## The minimum optical phonon frequency, mean nearest-neighbour distance, formation energy and maximum zone-centre phonon frequency without LO shift of crystals that contain lead

Calculations with MACE-MPA-0 in MACE give the minimum optical phonon frequency, mean nearest-neighbour distance, formation energy and maximum zone-centre phonon frequency without LO shift of 8 crystals that contain lead, collected in the table.

```
crystal      structure  min. optical phonon at Γ (cm⁻¹)  mean nearest-neighbour distance (Å)  formation energy (eV/atom)  max. phonon at Γ, no LO shift (cm⁻¹)
Li4CdRh2Pb         R3m                            47.98                               2.7202                       -0.27                                   360
ZrPbSe3           P4mm                           -33.06                               2.6518                       -0.86                                   292
Pb4SeS3          Pm-3m                           -35.47                               3.0386                       -0.55                                   100
Sr2ZrPbO6         Pmm2                           -36.52                               2.1905                       -2.57                                   678
InPbBiTe4        I-4m2                           -62.96                               3.0295                       -0.20                                   143
Mg2Pb2Te3Se       Pmmm                          -130.87                               3.0625                       -0.62                                   191
LaZrAlPbO6       F-43m                          -185.96                               2.1143                       -2.94                                   772
Ti2SiPb3O9      P4/mmm                          -332.18                               2.0739                       -2.27                                   793
```

In most cases, the formation energy is lower where the maximum zone-centre phonon frequency without LO shift is higher. Li4CdRh2Pb departs from this trend: its maximum zone-centre phonon frequency without LO shift of 360 cm⁻¹ exceeds the 191 cm⁻¹ of Mg2Pb2Te3Se, yet its formation energy of -0.27 eV/atom is higher than the -0.62 eV/atom of Mg2Pb2Te3Se. For the 3 crystals that contain oxygen, the formation energy averages -2.59 eV/atom, compared with -0.50 eV/atom for the rest. The table reports imaginary phonon frequencies as negative numbers. A structure with such a frequency is not stable in the form considered.